Mean nearest-neighbour distance and lattice parameter b of crystals of space group P2/m that contain nitrogen

This table holds mean nearest-neighbour distance and lattice parameter b for 10 crystals of space group P2/m that contain nitrogen. The calculations used LDA as implemented in VASP.

```
crystal    mean nearest-neighbour distance (Å)   b (Å)
YScB2N4                                 1.8360  2.6478
HfNb2VN4                                2.1346  3.0495
YScAl2N4                                2.1261  3.0947
HfTaNb2N4                               2.1795  3.1093
YSc2AlN4                                2.1957  3.1572
NbRuN2                                  2.0978  3.1589
YScGa2N4                                2.1698  3.1700
YScGaInN4                               2.2561  3.2515
YAlIn2N4                                2.1912  3.2607
YScIn2N4                                2.2867  3.3095
```

Of all crystals here, YScIn2N4 has the largest mean nearest-neighbour distance (2.2867 Å) and YScB2N4 the smallest mean nearest-neighbour distance (1.8360 Å). Where the lattice parameter b is larger, the mean nearest-neighbour distance is usually larger too.

Compare NbRuN2 and HfNb2VN4. NbRuN2 has a larger lattice parameter b (3.1589 Å, against 3.0495 Å for HfNb2VN4), but a smaller mean nearest-neighbour distance (2.0978 Å, against 2.1346 Å). A further case is YScGa2N4 against YSc2AlN4. With 3.1700 Å, YScGa2N4's lattice parameter b is larger than the 3.1572 Å of YSc2AlN4. Even so, YScGa2N4's mean nearest-neighbour distance of 2.1698 Å is smaller than the 2.1957 Å of YSc2AlN4. Going down the group gives a steady rise in mean nearest-neighbour distance: YScB2N4 1.8360 Å, YScAl2N4 2.1261 Å, YScGa2N4 2.1698 Å, YScIn2N4 2.2867 Å.

These calculations do not show whether all of these crystals can be made. Some exist only on paper.